**Gap between filled and empty levels and change in volume per atom for a set of phosphorus-doped crystals that contain oxygen**

This table covers 8 phosphorus-doped crystals that contain oxygen. For each, it gives the gap between filled and empty levels and change in volume per atom, calculated with PBEsol in the unnamed code.

```
crystal,crystal structure,defect,gap between filled and empty levels (eV),change in volume (%)
BaZrO3,cubic perovskite,"P-doped, cell of 40 atoms",0.2,2.6
Al2O3,C2/m,"P-doped, cell of 60 atoms",0.4,2.2
Mg2CdO3,P-3m1,"P-doped, cell of 24 atoms",0.0,6.6
MgZn6CdO8,Cm,"P-doped, cell of 32 atoms",0.0,3.1
MgZn3O4,P-4m2,"P-doped, cell of 32 atoms",0.0,3.4
MgV2O6,Amm2,"P-doped, cell of 36 atoms",0.1,0.3
La3FeO6,R3,"P-doped, cell of 30 atoms",0.5,6.4
TiBi2O5,Cmc2_1,"P-doped, cell of 32 atoms",0.4,3.7
```

On average, the gap between filled and empty levels is 0.0 eV for the 4 crystals that contain magnesium. For the rest, it is 0.4 eV. The change in volume per atom does not follow the gap between filled and empty levels in any clear way here.